**Calculated surface energy, band gap and mean nearest-neighbour distance of films with (110) faces**

The table below lists surface energy, band gap and mean nearest-neighbour distance for 9 films with (110) faces. All values were calculated at the vdW-DF-C09 level with SIESTA.

```
crystal       crystal structure    film  surface energy (J/m²)  band gap (eV)  mean nearest-neighbour distance (Å)
V(110)                      bcc   4.2 Å                   3.08           0.00                                 2.39
MoSi2(110)               I4/mmm   6.8 Å                   2.69           0.00                                 2.57
Ga4Ni3(110)                C2/m  10.9 Å                   1.62           0.00                                 2.39
MgZnO2(110)              P4/mmm   6.4 Å                   1.24           1.37                                 2.11
InNi2Sn(110)            Heusler   9.0 Å                   1.08           0.00                                 2.65
GaAs(110)           zinc blende  12.1 Å                   0.81           0.96                                 2.47
InSb(110)           zinc blende  13.8 Å                   0.54           0.49                                 2.84
GaAgSe2(110)              I-42d   8.4 Å                   0.46           1.44                                 2.46
CdTe(110)           zinc blende  11.7 Å                   0.41           1.39                                 2.80
```

Crystals with a higher surface energy tend to have a smaller band gap, though not in every case. The tendency does not hold for MgZnO2(110) compared with InSb(110). With a higher surface energy (1.24 J/m², against 0.54 J/m² for InSb(110)), MgZnO2(110) has a larger band gap, 1.37 eV against 0.49 eV.